# Calculated density and volume per atom of crystals that contain bismuth

For this exercise, 8 crystals that contain bismuth were calculated with AM05 in SIESTA, and the table gives their density and volume per atom. Keep in mind that the mean atomic mass needs no calculation of this kind, since the formula alone fixes it.

| crystal | mean atomic mass (u) | density (g/cm³) | volume per atom (Å³) |
|---|---|---|---|
| LaBi3 (Cu3Au type) | 191.5 | 10.270 | 30.956 |
| Pd4PtRuBi6 (R-3) | 164.6 | 12.334 | 22.167 |
| NaBi3 (P6_3/mmc) | 162.5 | 8.937 | 30.191 |
| PdBiSe (P2_13) | 131.5 | 9.644 | 22.635 |
| InAg9GeBi (P3m1) | 113.9 | 10.293 | 18.380 |
| LiBiCl6 (R-3) | 53.6 | 3.628 | 24.520 |
| Li2NbBiS6 (R-3) | 50.8 | 3.950 | 21.360 |
| Li2NbBiO6 (Amm2) | 41.2 | 4.437 | 15.410 |

The largest volume per atom in the table is that of LaBi3, at 30.956 Å³. At the other end stands Li2NbBiO6, with 15.410 Å³. Crystals with a larger volume per atom mostly have a higher mean atomic mass as well. Not every pair follows this. Although LiBiCl6 has a larger volume per atom than Pd4PtRuBi6 (24.520 Å³ against 22.167 Å³), its mean atomic mass is lower (53.6 u against 164.6 u).